Calculated values of mean nearest-neighbour distance and density for crystals that contain copper

Using GPAW 26.7.0, r2SCAN calculations were carried out for 11 crystals that contain copper. The table holds their calculated mean nearest-neighbour distance and density. No calculation was needed for the mean atomic mass, which followed from the formula.

| crystal | structure | mean nearest-neighbour distance (Å) | mean atomic mass (u) | density (g/cm³) |
|---|---|---|---|---|
| KCuH3 | I4/mcm | 1.8270 | 21 | 3.02 |
| K2CuF4 | P2_1/c | 2.1025 | 31 | 3.21 |
| Zn2InCuS4 | I-42m | 2.3375 | 55 | 4.47 |
| In3CuSb2Se2 | P-4m2 | 2.6472 | 101 | 5.69 |
| SrCu2As2 | P-3m1 | 2.5408 | 73 | 5.84 |
| CdCu2GeTe4 | Fmm2 | 2.6107 | 103 | 5.98 |
| GaCuO2 | P6_3/mmc | 1.8948 | 41 | 6.21 |
| CuBiO2 | Pma2 | 1.9692 | 76 | 7.58 |
| NiCu5 | C2/m | 2.5108 | 63 | 9.19 |
| CuAu2Sn | P-6m2 | 2.6709 | 144 | 11.98 |
| CaCuPt4 | Cmmm | 2.6796 | 147 | 13.96 |

Of all entries, CaCuPt4 gave the largest mean nearest-neighbour distance (2.6796 Å) and KCuH3 the smallest (1.8270 Å). The mean atomic mass mostly rose with the mean nearest-neighbour distance across the table. Zn2InCuS4 and CuBiO2 went against this tendency. Zn2InCuS4 had the larger mean nearest-neighbour distance (2.3375 Å against 1.9692 Å), yet its mean atomic mass (55 u) was lower than that of CuBiO2 (76 u).

Whether every crystal listed here can be synthesised was not established by the calculations. Some are known only as hypothetical structures.